### Comparing minimum optical phonon frequency and formation energy across crystals that contain zinc

Below are 15 crystals that contain zinc. Their minimum optical phonon frequency and formation energy come from calculations with PBE, run in VASP.

<table>
<tr><th>crystal</th><th>min. optical phonon at Γ (cm⁻¹)</th><th>formation energy (eV/atom)</th></tr>
<tr><td>ZnHg4Se5 (R3m)</td><td>18</td><td>−0.2834</td></tr>
<tr><td>Na3YZnSe4 (P-43m)</td><td>18</td><td>−0.9701</td></tr>
<tr><td>ZnCdHg2Te4 (Pmm2)</td><td>23</td><td>−0.3022</td></tr>
<tr><td>Zn3HgSe2S2 (P3m1)</td><td>23</td><td>−0.5632</td></tr>
<tr><td>Zn2Hg2TeSe3 (Fmm2)</td><td>28</td><td>−0.3953</td></tr>
<tr><td>MgZnTe2 (Pmc2_1)</td><td>37</td><td>−0.6550</td></tr>
<tr><td>ZnCdSn2Sb4 (I-4)</td><td>38</td><td>−0.0486</td></tr>
<tr><td>ZnIn2Se4 (I-4)</td><td>65</td><td>−0.5982</td></tr>
<tr><td>Zn4TeSe2S (I-4)</td><td>66</td><td>−0.6454</td></tr>
<tr><td>MgZn3O4 (P3m1)</td><td>73</td><td>−1.7389</td></tr>
<tr><td>Ba2ZnTeO6 (Fm-3m)</td><td>89</td><td>−1.9546</td></tr>
<tr><td>MgZn3O4 (Pmm2)</td><td>95</td><td>−1.7377</td></tr>
<tr><td>CaZnO2 (P3m1)</td><td>106</td><td>−2.0613</td></tr>
<tr><td>ZnAl3 (Cu3Au type)</td><td>125</td><td>0.0215</td></tr>
<tr><td>LiZn2Ru (Heusler)</td><td>172</td><td>−0.1037</td></tr>
</table>

Knowing the minimum optical phonon frequency of a crystal here tells us little about its formation energy. The two are not clearly related.